Density, effective hole mass and formation energy for a set of crystals that contain sodium

For 8 crystals that contain sodium, we calculated the density, effective hole mass and formation energy with LAK in VASP, and the results are collected in the table below. The column of mean atomic masses follows from the composition alone and required no calculation.

| crystal | density (g/cm³) | hole mass (mₑ) | mean atomic mass (u) | formation energy (eV/atom) |
|---|---|---|---|---|
| Na4WMoO8 (F-43m) | 4.479 | 8.23 | 35.7 | −2.41 |
| Na2WSnO6 (R-3) | 6.281 | 3.54 | 44.5 | −2.24 |
| NaAgO (I4/mmm) | 4.588 | 2.87 | 49.0 | −1.04 |
| NaGeNO (R3m) | 2.944 | 1.44 | 31.4 | −0.29 |
| Cs2NaI3 (P-3m1) | 3.748 | 1.40 | 111.6 | −1.76 |
| NaAgS (I4/mmm) | 3.200 | 1.20 | 54.3 | −0.82 |
| NaPCO (R3m) | 1.733 | 1.19 | 20.5 | −0.63 |
| Na3SbS4 (I-43m) | 2.822 | 1.07 | 39.9 | −0.99 |

Among the crystals listed, the largest effective hole mass is found for Na4WMoO8, at 8.23 mₑ, while Na3SbS4 has the smallest, at 1.07 mₑ. A larger effective hole mass is, for most entries, accompanied by a higher density. One departure from this trend involves Na4WMoO8 and Na2WSnO6: although the effective hole mass of Na4WMoO8 is larger (8.23 mₑ versus 3.54 mₑ), its density, 4.479 g/cm³, is lower than that of Na2WSnO6, 6.281 g/cm³. Averaged over the 5 crystals that contain oxygen, the effective hole mass is 3.45 mₑ. The remaining ones average 1.22 mₑ.